VASP 6.6.1 calculations with G0W0@HSE06 gave the minimum direct gaps of the 9 crystals of two elements tabulated below. The structures used here were not relaxed with the same method. They had been relaxed with HSE06+D3 first. The mean atomic mass is not a calculated result. It follows directly from the formula.

| crystal | mean atomic mass (u) | minimum direct gap (eV) |
|---|---|---|
| GeCl3 (R-3) | 45 | 7.1 |
| HgCl (I4/mmm) | 118 | 5.2 |
| HgF (I4/mmm) | 110 | 4.7 |
| HgI (I4/mmm) | 164 | 3.4 |
| HfSe2 (CdI2 type) | 112 | 2.6 |
| MoSe2 (P6_3/mmc) | 85 | 2.1 |
| InSe (R3m) | 97 | 1.6 |
| Sb2Se3 (Pnma) | 96 | 1.5 |
| Sb2Te3 (R-3m) | 125 | 0.4 |

- For GeCl3 the minimum direct gap is 7.1 eV. No crystal in the table goes above that. For Sb2Te3 it is 0.4 eV, and none goes below.
- Look at the mean atomic mass and minimum direct gap columns side by side. No clear trend appears in this set.
- Look at the 4 crystals that contain selenium. On average their minimum direct gap is 2.0 eV. For all the others it is 4.2 eV.